The values in this table are lattice parameter a and density for 7 crystals of the CsCl type, calculated in VASP at the BLYP+D4 level. The average atomic mass is just a consequence of the composition, so it is not an output of the calculations.

| crystal | mean atomic mass (u) | a (Å) | density (g/cm³) |
|---|---|---|---|
| MgB | 17.6 | 2.86 | 2.5 |
| AlFe | 41.4 | 2.84 | 6.0 |
| AlNi | 42.8 | 2.85 | 6.1 |
| TlBr | 142.1 | 4.14 | 6.6 |
| BiS | 120.5 | 3.60 | 8.6 |
| InPd | 110.6 | 3.31 | 10.2 |
| CuPd | 85.0 | 3.01 | 10.4 |

The largest lattice parameter a in the table belongs to TlBr (4.14 Å), and the smallest to AlFe (2.84 Å). On the whole, the mean atomic mass rises along with the lattice parameter a: where the lattice parameter a is larger, the mean atomic mass is usually higher too. MgB goes against this. Its lattice parameter a is larger than that of AlFe (2.86 Å against 2.84 Å), yet its mean atomic mass is lower (17.6 u against 41.4 u).